For 18 crystals that contain carbon, formation energy and density of states near the Fermi level were calculated with r2SCAN+SOC using the unnamed code. The results are tabulated below. Mean atomic masses follow from the chemical formulas and are not results of the calculations.

| crystal | structure | mean atomic mass (u) | formation energy (eV/atom) | DOS within 0.2 eV of the Fermi level (states/eV per atom) |
|---|---|---|---|---|
| Tl2BC2 | I4/mmm | 88.72 | 1.14 | 0.278 |
| Ga2BC2 | I4/mmm | 34.86 | 0.65 | 0.145 |
| WSi2C3 | P3m1 | 46.01 | 0.06 | 0.238 |
| TaSi2C3 | P3m1 | 45.53 | -0.10 | 0.336 |
| Ta2W3C5 | P-6m2 | 97.35 | -0.25 | 0.397 |
| V3Ga2WC2 | P3m1 | 62.52 | -0.46 | 0.534 |
| TiV2C | Cmcm | 40.44 | -0.47 | 0.655 |
| HfTaWC3 | Imm2 | 96.55 | -0.57 | 0.326 |
| ZrMo2CN2 | P3m1 | 53.86 | -0.59 | 0.482 |
| Ta3C2 | P-3m1 | 113.37 | -0.66 | 0.480 |
| ZrTaAlC | P6_3mc | 77.79 | -0.71 | 0.316 |
| Nb2Mo2CN3 | P3m1 | 53.97 | -0.73 | 0.264 |
| TiTaAlC | P6_3mc | 66.95 | -0.77 | 0.333 |
| Ta2V2CN | P3m1 | 81.63 | -0.79 | 0.423 |
| Ta2Nb2CN | P3m1 | 95.62 | -0.81 | 0.378 |
| ZrHfC2 | P4/mmm | 73.43 | -1.10 | 0.119 |
| Hf3C2N | P-3m1 | 95.58 | -1.46 | 0.148 |
| Ti4CN2 | I4/mmm | 33.07 | -1.48 | 0.586 |

The highest formation energy is found for Tl2BC2 and the lowest formation energy for Ti4CN2, at 1.14 eV/atom and -1.48 eV/atom. The formation energy and the mean atomic mass show no clear relation in this table. Hf3C2N and Ti4CN2 match closely in formation energy, at -1.46 eV/atom and -1.48 eV/atom, while their mean atomic mass values, 95.58 u and 33.07 u, are clearly apart.